The table lists the change in volume per atom and distance to the site's neighbours of 12 bismuth-doped crystals, calculated with SevenNet-0+D3(BJ) in SevenNet.

```
crystal     crystal structure                                                              defect  change in volume (%)  mean distance to neighbours (Å)
ZnCd5Se6                   R3                                          Bi-doped, cell of 24 atoms                  1.78                           2.8342
Sn2SeS3                Pmc2_1                                          Bi-doped, cell of 24 atoms                  1.94                           2.9998
GaIn3TeSe3               P3m1                                          Bi-doped, cell of 32 atoms                  2.05                           2.8928
WMo3S8                   Imm2                                          Bi-doped, cell of 24 atoms                  7.81                           2.6268
SbSI                     Pnma                                          Bi-doped, cell of 24 atoms                  0.44                           2.7585
SiO2                   P3_221                                          Bi-doped, cell of 27 atoms                  6.30                           2.1232
Ga4TeSeS2                P3m1                                          Bi-doped, cell of 32 atoms                 -0.60                           2.7767
InCuTe2                 I-42d                                          Bi-doped, cell of 32 atoms                  0.45                           2.7483
TiSnSe4                  P3m1                                          Bi-doped, cell of 24 atoms                  1.07                           2.8205
Ga2TeSe                 P-6m2                                          Bi-doped, cell of 32 atoms                  0.66                           2.7208
GaInTeSe                  R3m  Bi-doped, +1% biaxial strain in the (0001) plane, cell of 28 atoms                  1.69                           2.7709
MoS2                 P6_3/mmc                                          Bi-doped, cell of 24 atoms                  2.46                           2.7438
```

The distance to the site's neighbours is largest for Bi-doped Sn2SeS3 (2.9998 Å) and smallest for Bi-doped SiO2 (2.1232 Å). The distance to the site's neighbours and the change in volume per atom show no clear relation in this set. Separating the 7 crystals that contain selenium from the rest gives a mean distance to the site's neighbours of 2.8308 Å for this group and 2.6001 Å for the remainder.